Formation energy and band gap of crystals that contain cadmium

The following table contains calculated values: the formation energy and band gap of 11 crystals that contain cadmium, obtained with PBEsol in Quantum ESPRESSO. The mean atomic mass is included for reference. It is derived from the formula, not from the calculations.

```
crystal     structure  formation energy (eV/atom)  mean atomic mass (u)  band gap (eV)
NbCd             Pmma                       0.198                102.66          0.000
Nb6InCd          Pm-3                       0.078                 98.08          0.000
Cd2Rh          P4/mmm                      −0.109                109.24          0.000
MnCdTeSe           Cm                      −0.246                 93.48          0.248
Cd5TeSe4         Imm2                      −0.513                100.55          0.268
CdSnS2            R3m                      −0.368                 73.81          0.650
Mg2Zn2CdO5         Cm                      −1.840                 37.18          1.075
ScIn3Cd2O8       R-3m                      −1.856                 53.02          1.395
Zn5Cd3S8           Cm                      −0.734                 57.54          1.499
ScZnCdCuS4        I-4                      −0.935                 51.82          1.668
Mg2ZnCdO4          C2                      −1.951                 36.30          1.853
```

The 4 crystals that contain zinc have a mean band gap of 1.524 eV, while the others have one of 0.366 eV. The formation energy and the band gap tend to move in opposite directions: where the formation energy is higher, the band gap is usually smaller.

Not every pair follows this pattern. For Zn5Cd3S8 the formation energy is −0.734 eV/atom and for Mg2Zn2CdO5 it is −1.840 eV/atom, so Zn5Cd3S8 has the higher formation energy, yet the band gap of Zn5Cd3S8, 1.499 eV, is larger than the 1.075 eV of Mg2Zn2CdO5. Comparing ScZnCdCuS4 with ScIn3Cd2O8 yields one more exception: the formation energy is higher for ScZnCdCuS4 (−0.935 eV/atom) than for ScIn3Cd2O8 (−1.856 eV/atom), but the band gap of ScZnCdCuS4 (1.668 eV) is larger than that of ScIn3Cd2O8 (1.395 eV).

Calculations of this kind do not show whether all of these crystals can be made, and some of them exist only on paper.